Table of maximum shift of a host atom and outward shift of the neighbours for arsenic vacancies

The following maximum shift of a host atom and outward shift of the neighbours of 9 arsenic vacancies were calculated with the unnamed plane-wave code at the PBE level.

| crystal | crystal structure | defect | max. shift of a host atom (Å) | mean outward shift of neighbours (Å) |
|---|---|---|---|---|
| BaPd2As2 | I4/mmm | As vacancy, cell of 24 atoms | 0.6 | 0.49 |
| LaOs4As12 | Im-3 | As vacancy, cell of 33 atoms | 0.2 | 0.14 |
| In3Sb2As | C222_1 | As vacancy, cell of 23 atoms | 0.7 | -0.03 |
| GaIn2SbAs2 | P-3m1 | As vacancy, −0.8% biaxial strain in the (0001) plane, cell of 23 atoms | 1.3 | -0.09 |
| K2GeAs2 | Ibam | As vacancy, cell of 29 atoms | 0.3 | -0.12 |
| Al12SbAs9P2 | Pm | As vacancy (site 1 of 6), cell of 23 atoms | 0.6 | -0.17 |
| GaAlAs2 | R3m | As vacancy (next to 1 Al and 3 Ga), cell of 63 atoms | 0.3 | -0.22 |
| GaInSbAs | P3m1 | As vacancy (next to 4 In), cell of 35 atoms | 0.4 | -0.36 |
| Cd3As2 | P4_2/nmc | As vacancy (site 2 of 3), cell of 39 atoms | 0.6 | -0.51 |

In this set, maximum shifts of a host atom and outward shifts of the neighbours vary without any clear connection. The outward shifts of the neighbours span -0.51 Å (the As vacancy in Cd3As2) to 0.49 Å (the As vacancy in BaPd2As2).